The table below lists the elastic constant C13 and minimum optical phonon frequency of 10 crystals that contain oxygen, all calculated with PET-OMat-S in UPET.

| crystal | C13 (GPa) | min. optical phonon at Γ (cm⁻¹) |
|---|---|---|
| Ca4Mn2Ga2O11 (P4/mmm) | 65.7 | -214.23 |
| FeAgSeO (R3m) | 50.8 | 26.48 |
| OsTcO6 (P4/mmm) | 52.1 | -62.77 |
| Na2PdO6 (R-3) | 47.5 | 90.12 |
| MnCoC2O6 (R-3) | 65.3 | 169.00 |
| VCd2BO6 (R3) | 45.8 | 73.96 |
| HfVCu2O4 (P4/mmm) | 132.5 | -83.92 |
| SrMnFeSbO6 (R3) | 57.0 | 92.95 |
| Ca2LaFeO6 (R-3) | 50.0 | 144.89 |
| V2IrRuO6 (R3) | 193.3 | 172.62 |

For these crystals, the elastic constant C13 does not rise or fall in any regular way with the minimum optical phonon frequency. The minimum optical phonon frequency ranges from -214.23 cm⁻¹ for Ca4Mn2Ga2O11 up to 172.62 cm⁻¹ for V2IrRuO6.

The table lists the phonon frequencies of the structure. Any frequency shown with a minus sign is in fact imaginary, and its presence means that this form of the structure is not stable.